**Results for crystals that contain arsenic: mean nearest-neighbour distance, formation energy, density and density of states near the Fermi level**

The mean nearest-neighbour distance, formation energy, density and density of states near the Fermi level shown here for 11 crystals that contain arsenic come from revPBE calculations run in SIESTA 5.4.2.

```
crystal,mean nearest-neighbour distance (Å),formation energy (eV/atom),density (g/cm³),DOS within 0.2 eV of the Fermi level (states/eV per atom)
Al3As2N (Imm2),2.1305,-0.576,3.6,0.0
GaIn2As2N (Imm2),2.3260,-0.052,5.5,0.1
CsHg4As3 (P4/mmm),2.9275,-0.251,8.5,0.3
LaPd2As2 (I4/mmm),2.7416,-0.873,8.1,0.3
BaRu2As2 (I4/mmm),2.6831,-0.665,7.3,0.4
Ga2SbAsP2 (Imm2),2.5056,-0.037,4.2,0.4
NiAs2 (Pnnm),2.3983,-0.160,6.6,0.4
BaPd2As2 (I4/mmm),2.8112,-0.785,7.3,0.5
NiAs (NiAs type),2.4798,-0.178,7.4,0.7
NiAs (rock salt),2.4782,0.116,7.3,0.7
NiAs (zinc blende),2.3144,0.208,5.8,0.9
```

With 2.9275 Å, CsHg4As3 has the largest mean nearest-neighbour distance listed, while Al3As2N has the smallest at 2.1305 Å. Crystals with a larger mean nearest-neighbour distance mostly have a higher density as well. Against the tendency, Ga2SbAsP2 has a larger mean nearest-neighbour distance than NiAs2 (2.5056 Å against 2.3983 Å) and still a density that is lower, 4.2 g/cm³ against 6.6 g/cm³.

revPBE usually gives volumes slightly larger than measured, and so densities slightly too low.